The Fermi velocity, degree of spin polarisation near the Fermi level and volume per atom of 15 crystals of three elements were computed with WC in Quantum ESPRESSO. The table collects the results. Mean atomic masses are taken from the formulas, not from the calculations.

| crystal | structure | mean Fermi velocity (×10⁵ m/s) | mean atomic mass (u) | degree of spin polarisation (%) | volume per atom (Å³) |
|---|---|---|---|---|---|
| CrAlFe2 | Heusler | 1.21 | 47.7 | 82.1 | 11.00 |
| HfCoSi | half-Heusler | 1.64 | 88.5 | 8.7 | 15.77 |
| VPtSi | half-Heusler | 1.66 | 91.4 | 95.5 | 15.99 |
| TiAlSb2 | P-4m2 | 1.83 | 79.6 | 83.6 | 29.82 |
| CoMoSi | half-Heusler | 1.84 | 61.0 | 30.2 | 13.91 |
| AlFe2Mo | Heusler | 1.85 | 58.7 | 81.0 | 12.11 |
| AlFe2W | Heusler | 1.89 | 80.6 | 86.8 | 12.20 |
| AlCo2Cu | P-6m2 | 2.06 | 52.1 | 56.3 | 11.40 |
| Co2CuAg | P-6m2 | 3.08 | 72.3 | 70.6 | 12.45 |
| ZrCo2Sn | Heusler | 3.57 | 82.0 | 55.1 | 14.97 |
| MnNi2Sn | Heusler | 4.59 | 72.8 | 26.4 | 13.38 |
| NiCu2Ag | P-3m1 | 5.36 | 73.4 | 18.4 | 12.58 |
| MnCuSb | half-Heusler | 5.69 | 80.1 | 30.0 | 17.89 |
| MnPdSb | half-Heusler | 7.68 | 94.4 | 54.8 | 19.27 |
| MnNiSb | half-Heusler | 8.11 | 78.5 | 96.5 | 16.50 |

Across the table, the Fermi velocity does not predict the degree of spin polarisation near the Fermi level in any clear way. The 3 crystals that contain iron have a mean degree of spin polarisation near the Fermi level of 83.3 %. The others have a mean of 52.2 %.